**Effective hole mass and effective electron mass of crystals of three elements**

FLEUR calculations with LDA gave the effective hole mass and effective electron mass of the 12 crystals of three elements tabulated below. The structures used here are those relaxed with PBE. Mean atomic mass is derived from composition and is not a calculated result.

| crystal | structure | mean atomic mass (u) | hole mass (mₑ) | electron mass (mₑ) |
|---|---|---|---|---|
| Sc3AlN4 | P-43m | 27 | 1.950 | 0.47 |
| CdPb2Cl6 | I4/mmm | 82 | 1.879 | 0.33 |
| TiSiO4 | P-42_1m | 23 | 1.867 | 1.95 |
| CsAgF2 | P4/mmm | 70 | 1.844 | 0.43 |
| Na6BrCl5 | Cmmm | 33 | 1.250 | 0.37 |
| Si5SnC6 | P31m | 28 | 0.664 | 0.39 |
| ScGa2N3 | P6_3mc | 38 | 0.629 | 0.21 |
| Pb2SeS | R3m | 131 | 0.594 | 0.49 |
| Sc3In2N5 | I4/mmm | 43 | 0.536 | 0.30 |
| SiSnC2 | P6_3mc | 43 | 0.483 | 0.32 |
| GaB3P4 | P-43m | 28 | 0.244 | 0.23 |
| ZnCdTe2 | P-4m2 | 108 | 0.112 | 0.04 |

The effective electron mass is largest for TiSiO4 and smallest for ZnCdTe2, at 1.95 mₑ and 0.04 mₑ. The effective electron mass mostly follows the effective hole mass, being larger in crystals whose effective hole mass is larger. Against this, CdPb2Cl6 has a larger effective hole mass than Pb2SeS (1.879 mₑ against 0.594 mₑ) but a smaller effective electron mass (0.33 mₑ against 0.49 mₑ).